I computed the density of states near the Fermi level, substitution energy and distance to the site's neighbours for 9 aluminium-doped crystals that contain boron with r2SCAN, using the unnamed code, and collect the results in the following table.

```
crystal,crystal structure,defect,DOS within 0.4 eV of the Fermi level (states/eV per atom),substitution energy (eV),mean distance to neighbours (Å)
W2B,I4/mcm,"Al-doped, cell of 24 atoms",0.512,2.08,2.461
NbB,Cmcm,"Al-doped, cell of 28 atoms",0.238,2.60,2.105
FeCoNi2B4,Pm,"Al-doped, cell of 32 atoms",0.402,0.99,2.210
YB6,Pm-3m,"Al-doped, cell of 28 atoms",0.132,3.69,2.011
Fe2B,I4/mcm,"Al-doped, cell of 24 atoms",0.473,1.82,2.309
HfB2,P6/mmm,"Al-doped, cell of 54 atoms",0.092,3.77,1.997
WB3,R-3m,"Al-doped, cell of 32 atoms",0.107,3.82,1.977
Co2B,I4/mcm,"Al-doped, cell of 24 atoms",0.682,1.62,2.257
VB2,P6/mmm,"Al-doped, cell of 24 atoms",0.384,4.52,1.936
```

In most cases, the crystal with the larger distance to the site's neighbours also has the higher density of states near the Fermi level. The tendency does not hold for Al-doped YB6 and Al-doped VB2: although the distance to the site's neighbours of Al-doped YB6 (2.011 Å) is larger than that of Al-doped VB2 (1.936 Å), the density of states near the Fermi level of Al-doped YB6 (0.132 states/eV per atom) is lower than that of Al-doped VB2 (0.384 states/eV per atom). Among these crystals, the density of states near the Fermi level of Al-doped Co2B is highest, at 0.682 states/eV per atom, while that of Al-doped HfB2 is lowest, at 0.092 states/eV per atom.

The defect energies are for neutral defects, with atoms exchanged with the pure elements.